On the effective hole mass and minimum direct gap of crystals that contain niobium

The following table gathers calculated effective hole mass and minimum direct gap for 10 crystals that contain niobium. The calculations were performed in SIESTA at the PW91 level. The geometries used here are those obtained from an earlier relaxation with PBEsol.

| crystal | structure | hole mass (mₑ) | minimum direct gap (eV) |
|---|---|---|---|
| K4NbBiCl12 | R-3m | 2.26 | 0.74 |
| Li2NbSbO6 | R-3 | 2.23 | 3.16 |
| Li2NbBiO6 | R-3 | 2.15 | 1.66 |
| TaNbAg2O6 | R3 | 1.84 | 1.73 |
| Li2TaNbO6 | R-3 | 1.73 | 2.96 |
| CsLiTaNbO6 | R3m | 1.69 | 2.67 |
| RbLiTaNbO6 | R3m | 1.52 | 2.46 |
| TaNbCu2O6 | R-3 | 2.82 | 0.61 |
| YNbO4 | P-42_1m | 2.40 | 2.63 |
| TaNbAl2O8 | Cm | 2.71 | 3.83 |

- The effective hole mass ranges from 1.52 mₑ for RbLiTaNbO6 to 2.82 mₑ for TaNbCu2O6.
- Within this table, the minimum direct gap and the effective hole mass show no clear relation to one another.
- A mean effective hole mass of 1.86 mₑ is found for the 5 crystals that contain lithium, and one of 2.41 mₑ for the remaining crystals.
- Although the minimum direct gap of CsLiTaNbO6, 2.67 eV, is close to that of YNbO4, 2.63 eV, their effective hole masses differ markedly, at 1.69 mₑ and 2.40 mₑ.